Films with (11-20) faces that contain tin: calculated ionisation energy and electron affinity

The table lists ionisation energy and electron affinity for 7 films with (11-20) faces that contain tin. All values were calculated with PBEsol in VASP.

```
crystal            crystal structure             film  ionisation energy (eV)  electron affinity (eV)
GeSn(11-20)                     P3m1  4.3 Å, H-capped                    4.92                     3.5
Si3Sn(11-20)                     R3m  6.0 Å, H-capped                    4.79                     3.4
SnPb4Te3S2(11-20)               R-3m            4.4 Å                    4.75                     3.5
SiSn(11-20)                     P3m1  8.5 Å, H-capped                    4.59                     3.4
SnPbTeS(11-20)                   R3m            8.6 Å                    4.54                     3.7
KSn2AsBr2(11-20)               P-6m2            6.3 Å                    4.40                     4.2
GeSnPbC(11-20)                   R3m            8.1 Å                    4.26                     4.0
```

GeSn(11-20) has the highest ionisation energy in the table, at 4.92 eV. GeSnPbC(11-20) has the lowest, at 4.26 eV. The ionisation energy and the electron affinity tend to move in opposite directions. GeSn(11-20) and SiSn(11-20) go against the tendency. The ionisation energy is higher for GeSn(11-20), at 4.92 eV against 4.59 eV. Its electron affinity is still larger, at 3.5 eV against 3.4 eV.